### Films that contain cadmium: band gap, ionisation energy and electron affinity

Below are 12 films that contain cadmium. For each, band gap, ionisation energy and electron affinity were computed with HSE06@PBE in GPAW. Before these calculations, each structure was relaxed with PBEsol.

```
crystal          crystal structure                    film  band gap (eV)  ionisation energy (eV)  electron affinity (eV)
BaCdPF(100)                 P4/nmm                   4.3 Å          1.527                   4.107                   2.581
CdPbSeS(11-20)                 R3m                   8.2 Å          1.899                   5.276                   3.377
ZnCdTe2(110)                     –  9 Å, Te at the surface          2.378                   5.681                   3.303
Na2CdSnTe4(100)              I-42m                  12.3 Å          1.382                   5.848                   4.467
Cd2TeSe(11-20)                 R3m                   8.9 Å          2.066                   5.912                   3.845
MgCdTe2(110)                 I-42d                   4.6 Å          3.111                   6.098                   2.986
CdSe(110)              zinc blende                   4.3 Å          2.693                   6.255                   3.562
Cd2SeS(11-20)                  R3m                   6.3 Å          2.454                   6.325                   3.871
ZnCd3Se4(010)                   Cm                   6.3 Å          2.690                   6.420                   3.731
CdHgS2(11-20)                 P3m1                   8.3 Å          2.238                   6.537                   4.299
MgCd2O3(11-20)                P3m1                   6.9 Å          2.356                   6.858                   4.502
CdSO4(100)                  Pmn2_1                  13.0 Å          4.898                   9.016                   4.119
```

The electron affinity ranges from 2.581 eV for BaCdPF(100) to 4.502 eV for MgCd2O3(11-20). Ionisation energy and electron affinity go together, as a rule. A higher ionisation energy mostly comes with a larger electron affinity. Compare ZnCd3Se4(010) with Na2CdSnTe4(100). The ionisation energy is 6.420 eV for ZnCd3Se4(010) and 5.848 eV for Na2CdSnTe4(100). The electron affinity is 3.731 eV and 4.467 eV. So ZnCd3Se4(010) has the higher ionisation energy and yet the smaller electron affinity.